## The band gaps of crystals of space group Imm2

None of the values in this table are measured. The band gaps of these 17 crystals of space group Imm2 come from PBEsol calculations carried out in Quantum ESPRESSO. The crystal structures were relaxed beforehand with a different method, PBE. The mean atomic mass in the table is not a calculated result. It follows directly from the chemical formula.

| crystal | band gap (eV) | mean atomic mass (u) |
|---|---|---|
| SrHfAl2O6 | 4.110 | 42 |
| NaLaZr2O6 | 3.706 | 44 |
| NaNO2 | 2.414 | 17 |
| AlGa2P3 | 1.545 | 43 |
| AlGaInP3 | 1.260 | 51 |
| Ga2B3PN4 | 0.914 | 26 |
| Al3SbP2 | 0.650 | 44 |
| B3PN2 | 0.596 | 15 |
| B3SbP2 | 0.491 | 36 |
| Ga3SbP2 | 0.355 | 65 |
| BaZrSi2Ge2 | 0.000 | 72 |
| SrZrSi2Ge2 | 0.000 | 63 |
| HfTa2Nb2C5 | 0.000 | 79 |
| CoPtRuSi6 | 0.000 | 58 |
| Ta4Mo2SiCN4 | 0.000 | 84 |
| Ga3In2As3N2 | 0.000 | 69 |
| In3SbP2 | 0.000 | 88 |

Compare mean atomic mass and band gap and you find that the higher the mean atomic mass, the smaller the band gap, in most but not all cases. The tendency does not hold everywhere. Take NaLaZr2O6 and B3PN2: NaLaZr2O6 has the higher mean atomic mass, 44 u against 15 u, but its band gap of 3.706 eV is larger than the 0.596 eV of B3PN2. Here is a further case. Compare AlGaInP3, whose mean atomic mass is 51 u, with B3SbP2, whose mean atomic mass is 36 u. Although AlGaInP3 has the higher mean atomic mass, its band gap of 1.260 eV is larger than the 0.491 eV found for B3SbP2. Among the crystals that contain oxygen, of which there are 3, the band gap averages 3.410 eV. The rest of the table averages 0.415 eV.